Calculated values of the change in volume per atom, distance to the site's neighbours and maximum gap near the Fermi level are reported here for 13 tungsten-doped crystals. All calculations were carried out in the unnamed code at the HSE06 level.

| crystal | crystal structure | defect | change in volume (%) | mean distance to neighbours (Å) | max. gap near the Fermi level (eV) |
|---|---|---|---|---|---|
| BaMoO4 | I4_1/a | W-doped, cell of 24 atoms | 0.2 | 1.775 | 5.8 |
| HfSiO4 | I4_1/amd | W-doped, cell of 48 atoms | 2.3 | 1.866 | 3.4 |
| Sr2TiO4 | I4/mmm | W-doped, cell of 63 atoms | 0.7 | 1.956 | 3.1 |
| Si2N2O | Cmc2_1 | W-doped, cell of 60 atoms | 1.6 | 1.939 | 2.7 |
| TiO2 | Pnma | W-doped, cell of 24 atoms | 1.6 | 2.005 | 2.6 |
| ZrO2 | P2_1/c | W-doped, cell of 24 atoms | -1.2 | 2.106 | 2.6 |
| LaVO4 | P2_1/c | W-doped, cell of 24 atoms | 1.2 | 1.796 | 2.4 |
| SiN2 | Pa-3 | W-doped, cell of 48 atoms | 2.9 | 2.033 | 2.3 |
| ScV2AgO7 | C2 | W-doped, cell of 33 atoms | 0.7 | 1.788 | 2.2 |
| ZnS | P6_3mc | W-doped, cell of 48 atoms | 0.3 | 2.350 | 2.0 |
| SiC | P6_3mc | W-doped, cell of 32 atoms | 2.6 | 2.022 | 1.3 |
| Cu2ZnSnS4 | I-42m | W-doped, cell of 40 atoms | -0.8 | 2.310 | 1.0 |
| CuInS2 | I-42d | W-doped, cell of 40 atoms | -1.0 | 2.320 | 0.6 |

- Where the maximum gap near the Fermi level is larger, the distance to the site's neighbours is mostly smaller.
- Against the trend, a larger maximum gap near the Fermi level is found for W-doped Sr2TiO4 than for W-doped ScV2AgO7 (3.1 eV and 2.2 eV), whereas the distance to the site's neighbours of W-doped Sr2TiO4 is larger: 1.956 Å, compared with 1.788 Å.
- Among the crystals, 8 contain oxygen. Their mean maximum gap near the Fermi level is 3.1 eV, against 1.4 eV for the remainder.